Results for films with (001) faces that contain oxygen: ionisation energy, minimum direct gap and electron affinity

The table lists ionisation energy, minimum direct gap and electron affinity for 11 films with (001) faces that contain oxygen, calculated with PBE in the unnamed plane-wave code.

| crystal | crystal structure | film | ionisation energy (eV) | minimum direct gap (eV) | electron affinity (eV) |
|---|---|---|---|---|---|
| In2WO6(001) | P4_2/mnm | 9.6 Å | 4.94 | 1.42 | 3.5 |
| RbBiO2(001) | C2/c | 7.6 Å | 4.36 | 2.08 | 2.3 |
| TaInO4(001) | P2/c | 5.2 Å | 6.93 | 2.65 | 4.3 |
| GeO2(001) | C2/m | 19.2 Å | 7.38 | 1.67 | 5.9 |
| HfSi2O6(001) | – | 8 Å, Hf at the surface | 2.52 | 0.98 | 1.5 |
| SrMoO4(001) | I4_1/a | 9.1 Å | 7.19 | 3.67 | 3.5 |
| TiO2(001) | Pnma | 18.1 Å | 6.58 | 2.71 | 4.1 |
| SnO2(001) | rutile | 9.7 Å | 6.54 | 0.51 | 6.0 |
| MgO(001) | rock salt | 4.3 Å | 5.27 | 3.30 | 2.0 |
| SiO2(001) | – | 8 Å, Si at the surface | 6.81 | 2.43 | 4.4 |
| SiGeO4(001) | P2_1 | 14.3 Å | 8.08 | 2.79 | 5.3 |

There is a general tendency for a higher ionisation energy to go with a larger electron affinity. A departure from this pattern is seen for SrMoO4(001) and SnO2(001). Their ionisation energies are 7.19 eV and 6.54 eV, so SrMoO4(001) has the higher ionisation energy, but the electron affinities are 3.5 eV and 6.0 eV, so the electron affinity of SrMoO4(001) is smaller. Of all the entries, SnO2(001) reaches the largest electron affinity and HfSi2O6(001) the smallest, with 6.0 eV and 1.5 eV respectively. With ionisation energies of 6.58 eV and 6.54 eV, TiO2(001) and SnO2(001) are almost alike in this respect, but the electron affinity is 4.1 eV for TiO2(001) and 6.0 eV for SnO2(001).